### Results for hafnium vacancies: defect formation energy, maximum shift of a host atom and outward shift of the neighbours

The table below lists the defect formation energy, maximum shift of a host atom and outward shift of the neighbours of 7 hafnium vacancies. I calculated all values with PET-OMAD-S in UPET 0.3.1.

```
crystal   crystal structure                                              defect  defect formation energy (eV)  max. shift of a host atom (Å)  mean outward shift of neighbours (Å)
ScHfSi             P6_3/mmc                        Hf vacancy, cell of 35 atoms                           0.4                          0.318                                −0.014
HfTiSi4                F222                        Hf vacancy, cell of 35 atoms                           3.7                          0.220                                −0.107
ZrHfCN                  R3m                        Hf vacancy, cell of 27 atoms                           6.0                          0.140                                 0.123
HfSi                   Pnma                        Hf vacancy, cell of 31 atoms                           1.6                          0.107                                −0.078
Hf3C2N               I4/mmm  Hf vacancy (next to 5 C and 1 N), cell of 29 atoms                           7.3                          0.106                                 0.091
HfTi3CN                Amm2                        Hf vacancy, cell of 23 atoms                           4.3                          0.098                                 0.080
ZrHfMoN3               P3m1          Hf vacancy (site 1 of 2), cell of 47 atoms                           2.9                          0.073                                 0.062
```

The outward shift of the neighbours ranges from −0.107 Å for the Hf vacancy in HfTiSi4 up to 0.123 Å for the Hf vacancy in ZrHfCN. In most cases, the crystal with the larger outward shift of the neighbours also has the higher defect formation energy. I note an exception in the Hf vacancy in ScHfSi and the Hf vacancy in HfTiSi4: the Hf vacancy in ScHfSi has the larger outward shift of the neighbours (−0.014 Å, against −0.107 Å for the Hf vacancy in HfTiSi4), while its defect formation energy of 0.4 eV is lower than the 3.7 eV of the Hf vacancy in HfTiSi4. Each defect is neutral, and any atom added or removed is exchanged with its pure element.